Each row of the table is one of 13 films with (110) faces. The columns give the electron affinity and ionisation energy. All entries were obtained with PBEsol in GPAW. The crystal structures had been relaxed with LDA before these calculations.

| crystal | crystal structure | film | electron affinity (eV) | ionisation energy (eV) |
|---|---|---|---|---|
| CdTe(110) | zinc blende | 4.5 Å | 3.322 | 5.323 |
| CaF2(110) | fluorite | 9.4 Å | 0.852 | 6.626 |
| ZrSnS4(110) | Imma | 7.6 Å | 5.213 | 6.139 |
| InSb(110) | – | 11 Å, Sb at the surface | 3.997 | 4.541 |
| GaSb(110) | zinc blende | 17.1 Å | 4.012 | 4.488 |
| SrO(110) | rock salt | 3.6 Å | 1.282 | 3.195 |
| Ta2O5(110) | Cmmm | 11.0 Å | 4.132 | 6.514 |
| NbP(110) | I4_1md | 8.2 Å | 3.993 | 4.009 |
| ZrHfO4(110) | I4_1/a | 7.1 Å | 2.222 | 5.707 |
| In5Bi2Sb3(110) | – | 11 Å, Bi at the surface | 3.720 | 4.190 |
| InCuTe2(110) | I-42d | 6.5 Å | 4.380 | 4.643 |
| TaC(110) | zinc blende | 6.7 Å | 4.196 | 4.238 |
| SiS2(110) | I-42d | 9.5 Å | 4.008 | 6.328 |

The largest electron affinity in the table belongs to ZrSnS4(110), with 5.213 eV. The smallest belongs to CaF2(110), with 0.852 eV. A crystal's electron affinity gives no clear hint of its ionisation energy in this set. The electron affinity is almost equal for Ta2O5(110) and TaC(110), at 4.132 eV and 4.196 eV. The ionisation energy is not. It is 6.514 eV for Ta2O5(110) and 4.238 eV for TaC(110). The 3 crystals that contain oxygen have a mean electron affinity of 2.545 eV. The others have a mean of 3.769 eV.